I calculated the band gap and mean nearest-neighbour distance for 15 single layers with PBE, using the unnamed code, and list the results below.

| crystal | band gap (eV) | mean nearest-neighbour distance (Å) |
|---|---|---|
| Mo3Se2S4 | 1.58 | 2.4404 |
| NiCl2 | 1.20 | 2.4025 |
| BaBiS2F | 0.96 | 2.6384 |
| ScSnBiSe4 | 0.94 | 2.8401 |
| Sn4Se7S | 0.77 | 2.7068 |
| Sc2Te3 | 0.60 | 2.8884 |
| Bi2Te2O | 0.53 | 2.7495 |
| Bi2As2Te2SeS3 | 0.47 | 2.6693 |
| SbAsTe2Se | 0.31 | 2.8479 |
| Ge4Te3Se4S | 0.00 | 2.5858 |
| HfSn2Te4SeS | 0.00 | 2.7507 |
| VClO | 0.00 | 2.0948 |
| TaSbS4 | 0.00 | 2.5011 |
| Ni2P2Se5S | 0.00 | 2.2418 |
| CdFeBr4 | 0.00 | 2.6766 |

In this set, knowing the mean nearest-neighbour distance of a crystal tells little about its band gap. With mean nearest-neighbour distance values of 2.7068 Å and 2.6766 Å, Sn4Se7S and CdFeBr4 are almost equal in this respect, yet their band gap differs clearly: 0.77 eV against 0.00 eV.